GPAW calculations with LDA supplied the Fermi velocity and density of states near the Fermi level of the 21 crystals of four elements tabulated below. The geometries used here come from an earlier relaxation with rev-vdW-DF2. The mean atomic mass is not a calculated result. It follows from the chemical formula.

```
crystal   structure  mean Fermi velocity (×10⁵ m/s)  mean atomic mass (u)  DOS within 0.2 eV of the Fermi level (states/eV per atom)
CdSnBiSb       Pmm2                           6.935                 140.5                                                       0.46
HgSnTeSe        R3m                           7.442                 131.5                                                       0.41
SnPbSbCl       Amm2                           6.838                 120.8                                                       0.34
HfPbAsN        P3m1                           7.593                 118.7                                                       0.38
SnPbSbF        Amm2                           6.181                 116.7                                                       0.42
PdPtTeS         R3m                           5.551                 115.3                                                       0.56
TaInPI         P3m1                           2.607                 113.4                                                       0.57
SnPbSbH        Amm2                          10.162                 112.2                                                       0.40
CdSnTeSe        R3m                           5.136                 109.4                                                       0.18
NiPtTeS         R3m                           4.612                 103.4                                                       0.68
GaInBiN        P3m1                           9.379                 101.9                                                       0.20
SiSnPbC        Pmm2                           8.802                  91.5                                                       0.27
SnPbNF         Pmm2                           4.281                  89.7                                                       0.21
VPbAsN         P3m1                           4.749                  86.8                                                       0.64
FeCuTeSe       Pmm2                           2.570                  81.5                                                       0.83
FeCoTeSe       Pmm2                           3.223                  80.3                                                       0.55
MnFeTeSe       Pmm2                           2.969                  79.3                                                       0.69
CrCuIN          R3m                           2.412                  64.1                                                       0.57
FeCoPBr        Pmm2                           2.236                  56.4                                                       0.70
InBAsN         P3m1                           9.574                  53.6                                                       0.27
GaBAsN         P3m1                          10.072                  42.4                                                       0.22
```

SnPbSbH shows the highest Fermi velocity in the table (10.162 ×10⁵ m/s), while FeCoPBr shows the lowest (2.236 ×10⁵ m/s). A higher density of states near the Fermi level goes, on the whole, with a lower Fermi velocity.

Against the trend, SnPbSbH combines a higher density of states near the Fermi level than CdSnTeSe (0.40 states/eV per atom versus 0.18 states/eV per atom) with a higher Fermi velocity (10.162 ×10⁵ m/s versus 5.136 ×10⁵ m/s). Averaged over the 4 crystals that contain iron, the Fermi velocity is 2.749 ×10⁵ m/s, against 6.607 ×10⁵ m/s for the rest. As with all calculations of this kind, the results do not show whether each crystal can be made, and some exist only on paper.